Table entries give the elastic constant C11 and Young's modulus for 16 crystals of space group P-6m2. These values come from PET-OMat-S calculations carried out in UPET 0.3.1. The column of mean atomic masses is derived from the formula, not from the calculations.

```
crystal	mean atomic mass (u)	C11 (GPa)	Young's modulus (GPa)
Hf2W3N5	98	537.9	374.75
InCu2Ag3	94	114.0	74.21
VCo2MoSb4	94	166.7	148.94
Cu2SnSb	92	101.7	68.84
NiRu3	90	466.8	350.80
CoCuSn2	90	114.8	86.07
ZnNi4Pb	85	206.1	77.35
ScTaMn4	74	234.2	124.68
TiWCS	69	322.1	233.06
NbMnFe4	62	195.6	156.10
V2CuAuS4	61	122.0	105.69
TaSiC2	58	281.6	118.43
NaSmNi4Si2	58	187.5	86.77
ZrNb4C2N3	53	465.2	340.67
Na6SiTe	37	28.8	18.67
SiC	20	518.8	419.28
```

The elastic constant C11 ranges from 28.8 GPa for Na6SiTe to 537.9 GPa for Hf2W3N5. The table shows a tendency for the Young's modulus to grow as the elastic constant C11 grows.

The tendency does not hold for ZnNi4Pb and VCo2MoSb4: ZnNi4Pb has the higher elastic constant C11, 206.1 GPa against 166.7 GPa, but a lower Young's modulus, 77.35 GPa against 148.94 GPa. The 4 crystals that contain carbon have a mean elastic constant C11 of 396.9 GPa. For the others, the mean is 206.3 GPa.